The table lists 7 point defects in crystals that contain aluminium. For each, it gives the density of states near the Fermi level, maximum shift of a host atom and defect formation energy. All values were calculated with PBEsol in Quantum ESPRESSO.

| crystal | crystal structure | defect | DOS within 0.4 eV of the Fermi level (states/eV per atom) | max. shift of a host atom (Å) | defect formation energy (eV) |
|---|---|---|---|---|---|
| Ti3Al5 | Pmmm | Al vacancy (site 3 of 4), cell of 31 atoms | 0.656 | 0.075 | 1.932 |
| V2AlC | P6_3/mmc | V vacancy, cell of 31 atoms | 0.549 | 0.050 | 4.029 |
| Zr2AlC | P6_3/mmc | Zr vacancy, cell of 31 atoms | 0.534 | 0.154 | 5.940 |
| TiNbAlC | P-3m1 | Ti interstitial, cell of 33 atoms | 0.451 | 1.708 | 3.000 |
| Al2FeB6 | C2/m | B vacancy (site 2 of 3), cell of 26 atoms | 0.302 | 0.152 | 1.894 |
| TaNbAl6 | C2/m | Ta-on-Al antisite (next to 8 Al, 2 Nb and 2 Ta), cell of 24 atoms | 0.293 | 0.067 | 1.258 |
| AlCu | P4/mmm | Al vacancy, +1.5% biaxial strain in the (001) plane, cell of 31 atoms | 0.275 | 0.073 | 0.233 |

The top value of the density of states near the Fermi level belongs to the Al vacancy in Ti3Al5: 0.656 states/eV per atom. The bottom value belongs to the Al vacancy in AlCu: 0.275 states/eV per atom. There is a trend here. Where the defect formation energy is higher, the density of states near the Fermi level is mostly higher as well.

The Zr vacancy in Zr2AlC and the Al vacancy in Ti3Al5 break this trend. The Zr vacancy in Zr2AlC has the higher defect formation energy of the two, 5.940 eV against 1.932 eV. Yet its density of states near the Fermi level is lower: 0.534 states/eV per atom against 0.656 states/eV per atom. Averages help here. The 3 crystals that contain carbon reach a mean density of states near the Fermi level of 0.511 states/eV per atom. The rest give a mean of 0.382 states/eV per atom.

Defects are treated as neutral. Any atom added or removed is exchanged with its pure element.